**Films that contain fluorine and their calculated surface energy, work function and density of states near the Fermi level**

Listed here are 11 films that contain fluorine with their surface energy, work function and density of states near the Fermi level, calculated at the PBE level using VASP.

\begin{tabular}{lrrrrr}
\hline
crystal & crystal structure & film & surface energy (J/m²) & work function (eV) & DOS within 0.2 eV of the Fermi level (states/eV per atom) \\
\hline
Cs4NF(010) & C2/m & 6.8 Å & -0.138 & 2.041 & 0.97 \\
Li2F(11-20) & CdI2 type & 4.3 Å & 0.459 & 2.631 & 0.24 \\
Y2ClF(11-20) & R3m & 3.7 Å & 0.627 & 3.093 & 1.02 \\
BaCuSbF(100) & P4/nmm & 6.8 Å & 0.526 & 3.363 & 0.61 \\
VNiF(11-20) & R3m & 3.9 Å & 1.262 & 4.100 & 1.30 \\
Cs2AgF4(001) & I4/mmm & 7.4 Å & 0.084 & 4.138 & 0.46 \\
Ag2F(11-20) & CdI2 type & 4.6 Å & 0.625 & 4.434 & 0.24 \\
CrCuF4(100) & Cmmm & 6.8 Å & 0.800 & 5.702 & 0.68 \\
VBiN2F2(010) & Cmmm & 7.5 Å & 0.105 & 5.712 & 0.47 \\
CoNiF4(010) & Cmmm & 10.0 Å & 0.485 & 6.077 & 0.48 \\
PdPtF6(11-20) & R-3 & 13.2 Å & 0.384 & 7.939 & 0.81 \\
\hline
\end{tabular}

The work function ranges from 2.041 eV for Cs4NF(010) to 7.939 eV for PdPtF6(11-20). No clear trend links the work functions in the table to the densities of states near the Fermi level. VNiF(11-20) and Cs2AgF4(001) are almost alike in work function, at 4.100 eV and 4.138 eV, while their density of states near the Fermi level differs clearly, being 1.30 states/eV per atom for VNiF(11-20) and 0.46 states/eV per atom for Cs2AgF4(001).